## Crystals of space group P4/mmm: minimum direct gaps

This table gives calculated minimum direct gaps for 11 crystals of space group P4/mmm. The method is LDA, and the calculations were done in GPAW. The structures come from an earlier relaxation with PBE. The mean atomic mass comes from the formula alone, not from the calculations. Whether all of these crystals can be made is not answered by such calculations. Some exist only on paper.

```
crystal     mean atomic mass (u)  minimum direct gap (eV)
Sr2NbAlO6                  39.11                     1.06
ZrTiO4                     33.85                     1.27
BaTi2PbO6                  53.63                     1.57
Ca6AsPCl6                  39.93                     1.67
Cs2BaPbI6                 137.18                     1.89
BaHfAl2O6                  46.58                     2.38
Ba3Hf2SnO9                 68.78                     2.49
SrCaHf2O6                  58.07                     3.62
Cs3Na2Cl5                  62.20                     4.06
Cs3Rb2Cl5                  74.69                     4.50
Cs3K2Cl5                   65.42                     4.51
```

Cs3K2Cl5 has the largest minimum direct gap in the table, 4.51 eV. The smallest minimum direct gap belongs to Sr2NbAlO6, at 1.06 eV. In most pairs of crystals, the one with the higher mean atomic mass also has the larger minimum direct gap.

Not every crystal fits. Cs2BaPbI6 has the higher mean atomic mass (137.18 u, against 62.20 u for Cs3Na2Cl5) but the smaller minimum direct gap (1.89 eV, against 4.06 eV). One element is exchanged down its group, and the minimum direct gap goes up at some steps and not at others: Cs3Na2Cl5 4.06 eV, Cs3K2Cl5 4.51 eV, Cs3Rb2Cl5 4.50 eV. The mean minimum direct gap is 3.74 eV for the 4 crystals that contain caesium and 2.01 eV for all others.